For 10 crystals that contain magnesium, the net spin moment per atom, degree of spin polarisation near the Fermi level and density were obtained from PBEsol calculations carried out in VASP, and the results are compiled below.

```
crystal,net moment per atom (μB),degree of spin polarisation (%),density (g/cm³)
MgCoAsCl (P3m1),0.458,64.15,3.947
MgCuF4 (Cmmm),0.167,100.00,4.094
MgCuO2 (Pmn2_1),0.195,50.08,4.320
LaMg2Mn (P4/mmm),0.896,12.96,4.453
Mg3NiO4 (Pm-3m),0.000,4.08,4.475
MgFeO2 (R-3m),1.000,100.00,4.951
MgVAs (Fmm2),0.255,17.40,4.970
MgZn2CuO4 (Cm),0.122,68.79,4.996
MgCuO2 (R-3m),0.250,99.66,5.328
Mg2Co3Pt3C2 (P-4m2),0.302,12.81,11.121
```

A close match in density between MgVAs (4.970 g/cm³) and MgZn2CuO4 (4.996 g/cm³) is not reflected in the degree of spin polarisation near the Fermi level, which amounts to 17.40 % and 68.79 %, respectively. Within this table, the degree of spin polarisation near the Fermi level shows no systematic dependence on the density. Averaged over the 4 crystals that contain copper, the degree of spin polarisation near the Fermi level amounts to 79.63 %. The average over the rest of the table is 35.23 %.